The 10 crystals that contain sulfur considered here were each calculated with PET-MAD-S 1.6, using UPET 0.3.1, and their Poisson's ratio, transverse speed of sound and mean nearest-neighbour distance are collected in the table.

\begin{tabular}{lrrr}
\hline
crystal & Poisson's ratio & transverse speed of sound (km/s) & mean nearest-neighbour distance (Å) \\
\hline
CdHgSeS (P222) & 0.38 & 1.5 & 2.5907 \\
BaSeS (Cc) & 0.34 & 1.7 & 2.5879 \\
Ga6SbPS4 (C2/m) & 0.37 & 1.7 & 2.5317 \\
Cd4TeSeS2 (P3m1) & 0.36 & 1.7 & 2.5966 \\
Ga2Tl2SeS3 (Pm) & 0.21 & 1.7 & 2.4784 \\
Zn6Te5S (P-4m2) & 0.28 & 2.2 & 2.5806 \\
Zn8Te5Se2S (Pm) & 0.29 & 2.2 & 2.4992 \\
Mg4CdSe4S (Imm2) & 0.34 & 2.2 & 2.5354 \\
Cu3AsS4 (I-42m) & 0.32 & 2.7 & 2.2722 \\
WSO6 (R-3) & 0.10 & 4.6 & 1.6744 \\
\hline
\end{tabular}

The highest Poisson's ratio in the table belongs to CdHgSeS, with 0.38. At the other end of the range lies WSO6, with 0.10. Crystals with a larger mean nearest-neighbour distance tend to have a higher Poisson's ratio as well, although the trend is not without exceptions. BaSeS and Ga6SbPS4 go against this tendency. BaSeS has the larger mean nearest-neighbour distance of the two (2.5879 Å against 2.5317 Å). Yet its Poisson's ratio is lower: 0.34 against 0.37. Zn6Te5S and Cu3AsS4 likewise do not follow the tendency. Zn6Te5S shows the larger mean nearest-neighbour distance, 2.5806 Å compared with 2.2722 Å for Cu3AsS4, but its Poisson's ratio, 0.28, is lower than the 0.32 of Cu3AsS4. Crystals that contain cadmium, 3 in number, show a mean Poisson's ratio of 0.36, while the others show 0.27.